The workflow computed maximum atomic spin moment, density of states near the Fermi level and substitution energy for 8 point defects in crystals that contain aluminium. It used PBEsol as the method and VASP as the program. The results are collected in the following table.

| crystal | crystal structure | defect | max. spin moment of an atom (μB) | DOS within 0.4 eV of the Fermi level (states/eV per atom) | substitution energy (eV) |
|---|---|---|---|---|---|
| Al6Cu5Ir | Pmmm | Fe-doped, cell of 24 atoms | 0.18 | 0.30 | -0.7 |
| Al9Co7 | Pm-3m | Zn-doped, cell of 32 atoms | 0.21 | 0.55 | 0.8 |
| AlCo | R-3m | Ru-doped, cell of 32 atoms | 0.64 | 0.93 | -0.1 |
| Mn2AlB2 | Cmmm | Co-doped, cell of 25 atoms | 0.72 | 0.58 | 0.4 |
| Al2CoPt | P4/mmm | Cu-doped, cell of 32 atoms | 0.75 | 0.44 | 0.8 |
| AlCo2Ni | I4/mmm | Cu-doped, cell of 32 atoms | 1.10 | 1.21 | 0.5 |
| TiAl3 | C2/m | Mn-doped, cell of 24 atoms | 2.28 | 0.61 | 0.5 |
| Al | hcp | Mn-doped, cell of 48 atoms | 2.54 | 0.42 | -0.1 |

Knowing the maximum atomic spin moment of a crystal in this table says little about its density of states near the Fermi level. The 4 crystals that contain cobalt have a mean maximum atomic spin moment of 0.68 μB. The other crystals have a mean maximum atomic spin moment of 1.43 μB.